This brief covers 15 crystals of space group P3m1. Their mean nearest-neighbour distance and bulk modulus were calculated with GFN1-xTB, run in tblite 0.8.0. The mean atomic mass is fixed by the formula and does not depend on the calculations.

```
crystal      mean nearest-neighbour distance (Å)  mean atomic mass (u)  bulk modulus (GPa)
AlB3AsN3                                   1.750                    22                70.5
TiSi3C4                                    1.922                    23               188.7
NbSi3C4                                    1.939                    28               171.5
Si3PbC4                                    1.948                    42               174.7
Ga3InAsN3                                  2.111                    55                78.4
Al2AsP                                     2.388                    40                68.4
Al2Ga4As3P3                                2.435                    54                58.6
Si2Ge                                      2.444                    43                80.1
Si4GeSn                                    2.445                    51                72.2
AlGaInP3                                   2.447                    51                70.4
Ga2AsP                                     2.455                    61                63.2
Ga5In3P8                                   2.460                    59                71.3
AlGa3SbAs3                                 2.483                    73                59.1
Ga6SbAs5                                   2.512                    76                56.2
In2AsP                                     2.592                    84                60.6
```

TiSi3C4 has the highest bulk modulus (188.7 GPa), while Ga6SbAs5 has the lowest bulk modulus (56.2 GPa). As a tendency, a larger mean nearest-neighbour distance goes with a lower bulk modulus. Compare Ga5In3P8 with Al2Ga4As3P3: the mean nearest-neighbour distance is 2.460 Å against 2.435 Å, so larger for Ga5In3P8, while the bulk modulus of Ga5In3P8 is higher, 71.3 GPa against 58.6 GPa. Another exception is Si2Ge. Although it has a larger mean nearest-neighbour distance than AlB3AsN3 (2.444 Å compared with 1.750 Å), its bulk modulus of 80.1 GPa is higher than the 70.5 GPa found for AlB3AsN3.